This table lists 8 crystals that contain oxygen together with their volume per atom, effective hole mass and effective electron mass, each computed with PBEsol as implemented in SIESTA 5.4.2.

| crystal | volume per atom (Å³) | hole mass (mₑ) | electron mass (mₑ) |
|---|---|---|---|
| KScZr2O6 (Amm2) | 13.931 | 1.8 | 1.429 |
| Ta2SbAsO8 (P1) | 12.811 | 1.0 | 1.967 |
| Si3SnO8 (R3m) | 19.801 | 2.0 | 1.535 |
| LiBiO3 (R-3) | 12.659 | 3.2 | 0.306 |
| HfSnO4 (Pmma) | 20.644 | 3.8 | 0.862 |
| Zr3HfO8 (R-3m) | 10.866 | 0.7 | 0.805 |
| ZnGeO3 (R-3) | 10.050 | 2.0 | 0.227 |
| BaHfAl2O6 (P4/mmm) | 10.424 | 2.0 | 0.514 |

A larger effective electron mass is, for the most part, accompanied by a larger volume per atom. Ta2SbAsO8 and HfSnO4 run counter to this tendency. The effective electron mass of Ta2SbAsO8 (1.967 mₑ) exceeds that of HfSnO4 (0.862 mₑ), whereas the volume per atom of Ta2SbAsO8 (12.811 Å³) is smaller than that of HfSnO4 (20.644 Å³). Of the crystals considered, HfSnO4 has the largest volume per atom, at 20.644 Å³, whereas ZnGeO3 has the smallest, at 10.050 Å³.